### Crystals of space group P3m1 that contain carbon: calculated lattice parameter a, minimum direct gap, minimum optical phonon frequency and formation energy

Using the unnamed code at the PBE level, we calculated the lattice parameter a, minimum direct gap, minimum optical phonon frequency and formation energy of 9 crystals of space group P3m1 that contain carbon. The results are tabulated below.

| crystal | a (Å) | minimum direct gap (eV) | min. optical phonon at Γ (cm⁻¹) | formation energy (eV/atom) |
|---|---|---|---|---|
| Si5GeC6 | 3.122 | 3.1 | 116 | −0.15 |
| Si4GeC5 | 3.126 | 2.9 | 132 | −0.13 |
| Si5SnC6 | 3.177 | 2.5 | 90 | 0.00 |
| Si4SnC5 | 3.193 | 2.2 | 102 | 0.05 |
| Si3PbC4 | 3.245 | 1.0 | 91 | 0.36 |
| ZrZnSeC | 3.788 | 0.8 | 75 | 0.01 |
| MgZrSeC | 3.956 | 1.2 | 102 | −0.23 |
| ZrCdSeC | 4.033 | 1.1 | 72 | 0.03 |
| CaZrSeC | 4.258 | 1.1 | 103 | −0.49 |

As a rule, though not in every case, the lattice parameter a is smaller where the minimum direct gap is larger. Compare CaZrSeC with ZrZnSeC: the former has the larger minimum direct gap, at 1.1 eV against 0.8 eV, but its lattice parameter a of 4.258 Å is larger than the 3.788 Å of ZrZnSeC. A second departure from the trend is found for MgZrSeC and Si3PbC4. Although the minimum direct gap of MgZrSeC is larger (1.2 eV compared with 1.0 eV), its lattice parameter a is larger, at 3.956 Å against 3.245 Å for Si3PbC4. Averaged over the 4 crystals that contain selenium, the minimum direct gap is 1.1 eV. The remaining crystals average 2.3 eV.